For this exercise we take 8 point defects in crystals that contain ruthenium and tabulate their maximum atomic spin moment, distance to the site's neighbours and density of states near the Fermi level. Every value was calculated with PBEsol, using VASP.

| crystal | crystal structure | defect | max. spin moment of an atom (μB) | mean distance to neighbours (Å) | DOS within 0.4 eV of the Fermi level (states/eV per atom) |
|---|---|---|---|---|---|
| Ti3CoCuRu | P4mm | V-doped, cell of 24 atoms | 0.3 | 2.7429 | 1.00 |
| SrRuO3 | I4/mcm | 16.7% N | 0.3 | 1.7893 | 0.43 |
| TiRuPb2O6 | I4/m | 16.7% F | 0.7 | 2.2171 | 0.36 |
| Y2CoRu3 | R-3m | 12.5% Hf | 0.7 | 3.0242 | 1.11 |
| BaRu2As2 | I4/mmm | 25% Cr | 2.2 | 2.4203 | 0.69 |
| IrRu3 | P-3m1 | 12.5% Fe | 2.2 | 2.6767 | 0.86 |
| Fe2PtRu | P4/mmm | Au-doped, cell of 32 atoms | 2.6 | 2.6869 | 1.01 |
| Al2RhRu | P4/mmm | 12.5% Mn | 2.8 | 2.6098 | 0.34 |

Crystals with a higher density of states near the Fermi level tend, on the whole, to have a larger distance to the site's neighbours as well. Compare SrRuO3 with 16.7% N with Al2RhRu with 12.5% Mn: SrRuO3 with 16.7% N has the higher density of states near the Fermi level, 0.43 states/eV per atom as against 0.34 states/eV per atom, and yet its distance to the site's neighbours (1.7893 Å) is smaller than that of Al2RhRu with 12.5% Mn (2.6098 Å). The density of states near the Fermi level is highest for Y2CoRu3 with 12.5% Hf (1.11 states/eV per atom) and lowest for Al2RhRu with 12.5% Mn (0.34 states/eV per atom).